Listed here are 11 crystals that contain phosphorus together with their minimum direct gaps, which were computed with PBE using VASP. Each structure entered these calculations after a prior relaxation with PBEsol. Unlike the other columns, the mean atomic mass is derived from the formula rather than calculated.

```
crystal,minimum direct gap (eV),mean atomic mass (u)
CdP4 (P2_1/c),0.4,47
InP (zinc blende),0.7,73
GaInP2 (P3m1),0.7,62
AlGa6As4P3 (R3m),1.0,60
Ba3B2P4 (P2_12_12_1),1.6,62
Mg3P2 (P-3m1),1.8,27
B4PN3 (Cm),1.9,15
Al3AsP2 (P3m1),2.4,36
Na4TiP2O9 (Cmme),2.9,22
ScPO4 (I4_1/amd),5.0,23
BaSrP4O12 (P2/m),5.4,30
```

Of all the crystals in the table, BaSrP4O12 shows the largest minimum direct gap (5.4 eV) and CdP4 the smallest (0.4 eV). In general, a larger minimum direct gap goes along with a lower mean atomic mass in this set. BaSrP4O12 and B4PN3 go against this: BaSrP4O12 has the larger minimum direct gap of the two (5.4 eV against 1.9 eV), yet its mean atomic mass is higher (30 u against 15 u). The 3 crystals that contain oxygen have a mean minimum direct gap of 4.4 eV, while the remaining ones average 1.3 eV.

These results say nothing about whether each of the crystals can be made, and several exist only on paper.